# Shear modulus, density and entropy at 298 K of crystals of space group Pm-3m that contain tellurium, calculated values

Below are 8 crystals of space group Pm-3m that contain tellurium with their shear modulus, density and entropy at 298 K. The values were calculated with PET-OMAD-S, using UPET.

| crystal | shear modulus (GPa) | density (g/cm³) | entropy at 298 K (J/(K·mol of atoms)) |
|---|---|---|---|
| CaPb3Te4 | 21.08 | 7.369 | 52.1 |
| BaSr3Te4 | 19.33 | 5.024 | 47.6 |
| La4P3Te | 20.11 | 5.654 | 40.1 |
| SrCa3Te4 | 23.51 | 4.597 | 42.0 |
| Ba3SrTe4 | 16.90 | 5.170 | 50.0 |
| Ca4TeSe3 | 29.93 | 4.064 | 37.2 |
| Sr3CaTe4 | 21.60 | 4.847 | 44.8 |
| Ca4TeS3 | 34.63 | 3.221 | 32.8 |

CaPb3Te4 has the highest density in the table (7.369 g/cm³). The lowest density belongs to Ca4TeS3 (3.221 g/cm³). There is a tendency for the shear modulus to be lower in crystals whose density is higher. Compare CaPb3Te4 with BaSr3Te4: density 7.369 g/cm³ against 5.024 g/cm³, shear modulus 21.08 GPa against 19.33 GPa. The density of CaPb3Te4 is higher, and still its shear modulus is higher.